### Data set: films that contain tungsten and their surface energy, work function and density of states near the Fermi level

Each row of the table is one of 12 films that contain tungsten. The columns give surface energy, work function and density of states near the Fermi level, calculated with PBEsol and the program VASP.

| crystal | crystal structure | film | surface energy (J/m²) | work function (eV) | DOS within 0.2 eV of the Fermi level (states/eV per atom) |
|---|---|---|---|---|---|
| NiPtW(010) | Imm2 | 3.8 Å | 3.21 | 5.34 | 1.37 |
| CoWP(010) | Pnma | 7.4 Å | 2.87 | 4.90 | 0.93 |
| VW(010) | Cmmm | 11.0 Å | 3.17 | 4.89 | 0.87 |
| Ti2NbWO8(001) | Immm | 3.4 Å | 1.09 | 4.84 | 0.62 |
| NbW2Mo2(010) | Fmmm | 6.7 Å | 3.26 | 4.81 | 0.91 |
| WP2(100) | C2/m | 14.8 Å | 1.79 | 4.66 | 0.42 |
| WMo2(001) | Fmmm | 19.9 Å | 3.15 | 4.66 | 0.71 |
| NbW2Si6(001) | Fmmm | 6.8 Å | 2.50 | 4.53 | 0.64 |
| WGe2(110) | I4/mmm | 11.7 Å | 1.94 | 4.45 | 0.61 |
| TiWSi4(110) | F222 | 8.1 Å | 2.63 | 4.36 | 0.50 |
| AlWAs(110) | I4mm | 11.6 Å | 2.01 | 4.19 | 0.60 |
| Ti2WSi6(001) | C222 | 19.4 Å | 2.23 | 3.81 | 0.52 |

Of all the crystals, NbW2Mo2(010) has the highest surface energy, with 3.26 J/m². At the other end stands Ti2NbWO8(001), with 1.09 J/m². The density of states near the Fermi level and the surface energy go roughly hand in hand here. A higher density of states near the Fermi level generally comes with a higher surface energy. Ti2NbWO8(001) and TiWSi4(110) run against this tendency. Although Ti2NbWO8(001) has the higher density of states near the Fermi level (0.62 states/eV per atom, compared with 0.50 states/eV per atom for TiWSi4(110)), its surface energy of 1.09 J/m² is lower than the 2.63 J/m² of TiWSi4(110). Likewise, CoWP(010) does not follow the tendency when set beside VW(010). Its density of states near the Fermi level of 0.93 states/eV per atom is higher than the 0.87 states/eV per atom of VW(010). Its surface energy of 2.87 J/m² is nevertheless lower than the 3.17 J/m² of VW(010).